Table of formation energy, shear modulus and elastic constant C11 for crystals of space group R-3m

The following table gives formation energy, shear modulus and elastic constant C11 for 8 crystals of space group R-3m. Each value is a calculated one. The method is LDA, and the program is GPAW.

```
crystal,formation energy (eV/atom),shear modulus (GPa),C11 (GPa)
ScAlN2,-1.88,172,504.8
AlCuO2,-2.35,87,321.2
ScGaN2,-1.31,134,478.7
SrCaO2,-3.17,72,202.4
SrMgO2,-2.87,64,190.0
ScInN2,-1.12,117,413.0
KYO2,-3.12,59,220.6
NaYF4,-3.89,38,154.2
```

In this table, the elastic constant C11 of ScAlN2 is the highest, at 504.8 GPa. That of NaYF4 is the lowest, at 154.2 GPa. There is a trend between the elastic constant C11 and the shear modulus. Crystals with a higher elastic constant C11 mostly show a higher shear modulus. KYO2 and SrCaO2 go against this trend. KYO2 has the higher elastic constant C11 of the two, 220.6 GPa against 202.4 GPa. Yet its shear modulus is lower: 59 GPa against 72 GPa. Along ScAlN2 504.8 GPa, ScGaN2 478.7 GPa, ScInN2 413.0 GPa, only one element is replaced, each time by the next one down its group. Each step lowers the elastic constant C11.